Ionisation energy, electron affinity and band gap across films that contain oxygen

The table lists ionisation energy, electron affinity and band gap for 10 films that contain oxygen. We compute every value with PBE+D4, running VASP. We take the crystal structures as relaxed beforehand with PBE, and compute everything here on top of them.

| crystal | crystal structure | film | ionisation energy (eV) | electron affinity (eV) | band gap (eV) |
|---|---|---|---|---|---|
| Al2CuAgO4(11-20) | P-6m2 | 4.4 Å | 4.6 | 3.65 | 1.0 |
| InHO2(100) | Pmn2_1 | 10.0 Å | 6.5 | 4.97 | 1.5 |
| SiO2(001) | – | 9 Å, O at the surface | 8.1 | 4.62 | 3.5 |
| Mg2ZnO3(010) | Immm | 8.6 Å | 5.0 | 2.65 | 2.4 |
| MgSiO3(100) | C2/m | 18.8 Å | 7.7 | 3.31 | 4.4 |
| ZnO(10-10) | wurtzite | 5.7 Å | 5.8 | 4.53 | 1.3 |
| CsClO4(001) | F-43m | 16.2 Å | 7.0 | 1.81 | 5.2 |
| La2O3(0001) | P-3m1 | 12.4 Å | 5.6 | 1.53 | 4.0 |
| LaBO3(010) | P2_1/m | 10.3 Å | 6.4 | 2.61 | 3.8 |
| Ag2O3(010) | Fdd2 | 12.9 Å | 6.6 | 6.43 | 0.2 |

Band gap and electron affinity tend to pull in opposite directions here: a larger band gap usually comes with a smaller electron affinity. Take InHO2(100) and Al2CuAgO4(11-20). The band gap of InHO2(100) is larger, 1.5 eV against 1.0 eV, but its electron affinity, 4.97 eV, is larger than that of Al2CuAgO4(11-20), 3.65 eV.